**Results for crystals that contain gallium: density, volume per atom and minimum direct gap**

Calculations with PBEsol+D3, carried out in GPAW, gave the density, volume per atom and minimum direct gap of 9 crystals that contain gallium shown in the table. Unlike the other columns, the mean atomic mass was derived from the chemical formula rather than from the calculations.

```
crystal,structure,mean atomic mass (u),density (g/cm³),volume per atom (Å³),minimum direct gap (eV)
GaS,P6_3/mmc,50.89,4.0,21.0,1.591
GaAlN2,Pmn2_1,31.18,4.7,11.1,2.690
GaAlAs2,Pmn2_1,61.64,4.5,22.6,1.227
GaAlP2,Pmn2_1,39.66,3.2,20.3,1.452
MgAlGaSe4,I-4,62.41,4.3,24.2,2.223
Al3GaH12,R-3m,10.17,1.5,11.5,3.063
AlGa2P3,Cm,43.23,3.5,20.3,1.496
GaAlSb2,Pmn2_1,85.06,5.0,28.4,0.824
Al2GaP3,P3m1,36.10,3.0,20.3,2.109
```

The largest volume per atom in the set belonged to GaAlSb2, at 28.4 Å³, while GaAlN2 had the smallest volume per atom, at 11.1 Å³. The volume per atom tended to be larger where the mean atomic mass was higher, with some exceptions. The trend was broken by GaAlN2 and Al3GaH12: although the mean atomic mass was higher for GaAlN2 (31.18 u) than for Al3GaH12 (10.17 u), the volume per atom of GaAlN2 was smaller, at 11.1 Å³ against 11.5 Å³.